Calculations with r2SCAN in the unnamed plane-wave code were carried out for 9 point defects in crystals that contain manganese, and the resulting maximum atomic spin moment and density of states near the Fermi level are tabulated below. All structures used here had been relaxed beforehand, with PBEsol.

| crystal | crystal structure | defect | max. spin moment of an atom (μB) | DOS within 0.4 eV of the Fermi level (states/eV per atom) |
|---|---|---|---|---|
| MnFe6Co | Amm2 | Co-on-Fe antisite (site 4 of 4), cell of 32 atoms | 2.712 | 0.734 |
| Zr3Mn2Ga6 | Pmmn | 8.33% Ge | 2.783 | 0.455 |
| MnCo7 | R-3m | Cu-doped, cell of 32 atoms | 3.191 | 0.814 |
| Mn2IrGe | F-43m | As-doped, cell of 32 atoms | 3.348 | 0.818 |
| Mn3Ni2Si | Fd-3m | Si-on-Ni antisite, cell of 24 atoms | 3.624 | 0.420 |
| Mn3AlIr4 | Im-3m | Ge-doped, cell of 32 atoms | 3.682 | 0.459 |
| MnCuSb | I-4m2 | O interstitial, cell of 25 atoms | 4.031 | 0.294 |
| MnGaCu2Te4 | I-4 | Sn-doped, cell of 32 atoms | 4.111 | 0.257 |
| MnTe | NiAs type | Te interstitial, cell of 37 atoms | 4.156 | 0.238 |

- At one end of the range lies the Te interstitial in MnTe, whose maximum atomic spin moment of 4.156 μB is the largest in the table. At the other end lies the Co-on-Fe antisite in MnFe6Co, with 2.712 μB.
- As a rule, though not without exceptions, the maximum atomic spin moment is smaller for those crystals whose density of states near the Fermi level is higher.
- An exception to this is found in As-doped Mn2IrGe and the Co-on-Fe antisite in MnFe6Co. The density of states near the Fermi level of As-doped Mn2IrGe is higher (0.818 states/eV per atom against 0.734 states/eV per atom), yet its maximum atomic spin moment is larger, at 3.348 μB compared with 2.712 μB.
- If Zr3Mn2Ga6 with 8.33% Ge is compared with Ge-doped Mn3AlIr4, the values of density of states near the Fermi level, 0.455 states/eV per atom and 0.459 states/eV per atom, are seen to be close, while those of maximum atomic spin moment, 2.783 μB and 3.682 μB, are not.